## Calculated density of states near the Fermi level and net spin moment per atom, films with (111) faces

The following table holds density of states near the Fermi level and net spin moment per atom of 17 films with (111) faces, as computed with PBEsol in GPAW.

<table>
<tr><th>crystal</th><th>crystal structure</th><th>film</th><th>DOS within 0.2 eV of the Fermi level (states/eV per atom)</th><th>net moment per atom (μB)</th></tr>
<tr><td>CoCu2(111)</td><td>fluorite</td><td>6.3 Å</td><td>1.93</td><td>0.596</td></tr>
<tr><td>Ni(111)</td><td>fcc</td><td>12.0 Å</td><td>1.74</td><td>0.659</td></tr>
<tr><td>Fe(111)</td><td>bcc</td><td>5.6 Å</td><td>1.56</td><td>2.404</td></tr>
<tr><td>CoRu(111)</td><td>–</td><td>8 Å, Ru at the surface</td><td>1.54</td><td>0.541</td></tr>
<tr><td>Fe7Ru2(111)</td><td>–</td><td>7 Å, Ru at the surface</td><td>1.39</td><td>1.828</td></tr>
<tr><td>Fe3Pd(111)</td><td>Cu3Au type</td><td>4.2 Å</td><td>1.31</td><td>2.153</td></tr>
<tr><td>Mn6Fe9Pt5(111)</td><td>–</td><td>11 Å, Mn at the surface</td><td>1.27</td><td>2.306</td></tr>
<tr><td>Ni2Ag3Pt3(111)</td><td>–</td><td>9 Å, Pt at the surface</td><td>1.21</td><td>0.190</td></tr>
<tr><td>Fe3Ni(111)</td><td>Cu3Au type</td><td>4.1 Å</td><td>1.14</td><td>2.223</td></tr>
<tr><td>CoCu3(111)</td><td>Cu3Au type</td><td>6.1 Å</td><td>1.12</td><td>0.319</td></tr>
<tr><td>TiCo3(111)</td><td>Cu3Au type</td><td>8.2 Å</td><td>1.09</td><td>0.718</td></tr>
<tr><td>CoCu(111)</td><td>–</td><td>8 Å, Co at the surface</td><td>1.08</td><td>0.800</td></tr>
<tr><td>Pt3Ru2Sn4(111)</td><td>–</td><td>11 Å, Ru at the surface</td><td>0.93</td><td>0.182</td></tr>
<tr><td>FePd3(111)</td><td>Cu3Au type</td><td>8.8 Å</td><td>0.85</td><td>1.055</td></tr>
<tr><td>Co(111)</td><td>fcc</td><td>8.0 Å</td><td>0.76</td><td>1.662</td></tr>
<tr><td>Ni3Mo2Si4(111)</td><td>–</td><td>9 Å, Mo at the surface</td><td>0.63</td><td>0.462</td></tr>
<tr><td>Fe2Co3Si4(111)</td><td>–</td><td>9 Å, Fe at the surface</td><td>0.37</td><td>0.688</td></tr>
</table>

For this set, knowing the net spin moment per atom tells us little about the density of states near the Fermi level. CoCu2(111) has the highest density of states near the Fermi level in the table, at 1.93 states/eV per atom, and Fe2Co3Si4(111) the lowest, at 0.37 states/eV per atom.